# Crystals that contain zinc: bulk modulus and effective hole mass

The table below lists the bulk modulus and effective hole mass of 6 crystals that contain zinc, as calculated with PBEsol+D3 in SIESTA.

\begin{tabular}{lrr}
\hline
crystal & bulk modulus (GPa) & hole mass (mₑ) \\
\hline
Zn2TeSe (Pmn2\_1) & 58.0 & 0.2 \\
Zn4TeSe3 (P-43m) & 68.7 & 0.2 \\
ZnCdTe2 (P3m1) & 51.6 & 0.2 \\
ZnGeBr6 (R3) & 22.2 & 1.1 \\
LiZnAs (half-Heusler) & 62.2 & 0.1 \\
Zn4TeS3 (P3m1) & 77.5 & 0.3 \\
\hline
\end{tabular}

Among the crystals listed, ZnGeBr6 has the largest effective hole mass, at 1.1 mₑ, and LiZnAs the smallest, at 0.1 mₑ. For this set of crystals, knowing the bulk modulus gives little indication of the effective hole mass.